Summary of computed Grüneisen parameter, heat capacity at 300 K and density for crystals that contain titanium

The table lists the Grüneisen parameter, heat capacity at 300 K and density of 6 crystals that contain titanium, calculated with PET-OMAD-S in UPET.

| crystal | structure | Grüneisen parameter at 300 K | isobaric heat capacity at 300 K (J/(K·mol of atoms)) | density (g/cm³) |
|---|---|---|---|---|
| TiNbH4 | P4/mmm | 1.8 | 9.65 | 5.503 |
| TiOs | CsCl type | 1.9 | 23.17 | 13.789 |
| Ti3NbH8 | Pm-3m | 0.6 | 9.39 | 4.726 |
| TiCd2SnO6 | R3 | 1.5 | 20.29 | 6.528 |
| Ti3CdC | Pm-3m | 1.4 | 21.11 | 6.063 |
| HfTi2CN2 | I4/mmm | 1.8 | 18.94 | 8.400 |

When the crystals were compared pairwise, the one with the higher density usually also had the higher heat capacity at 300 K. For HfTi2CN2 and Ti3CdC, the relation was reversed: HfTi2CN2 had the higher density (8.400 g/cm³, compared with 6.063 g/cm³), yet its heat capacity at 300 K (18.94 J/(K·mol of atoms)) was lower than that of Ti3CdC (21.11 J/(K·mol of atoms)).